### Crystals of three elements: computed band gaps

We calculated band gaps for 10 crystals of three elements with M06-2X in VASP 6.6.1, and the results are collected in the table below. All structures used here come from an earlier relaxation with HSE06. Keep in mind that the mean atomic mass is taken from the formula rather than calculated.

```
crystal  structure  band gap (eV)  mean atomic mass (u)
MgCN2        I-42d           7.38                  16.1
ZnSnO3      I4/mcm           5.50                  46.4
SrCaO2       P-3m1           7.21                  39.9
ZnSiAs2      I-42d           3.77                  60.8
AlCuO2    P6_3/mmc           7.29                  30.6
SiGe5N8         Pm           7.49                  35.9
AlCuS2    P6_3/mmc           4.79                  38.7
ZnSiSb2      I-42d           3.06                  84.2
SrSnO3      I4/mcm           7.62                  50.9
AlCuSe2   P6_3/mmc           4.00                  62.1
```

Sorting by mean atomic mass mostly sorts by band gap in reverse: crystals with a higher mean atomic mass generally show a smaller band gap. Compare SrSnO3 with AlCuO2: SrSnO3 has the higher mean atomic mass, 50.9 u against 30.6 u, and still its band gap is larger, 7.62 eV against 7.29 eV. For band gap, the range runs from 3.06 eV for ZnSiSb2 up to 7.62 eV for SrSnO3.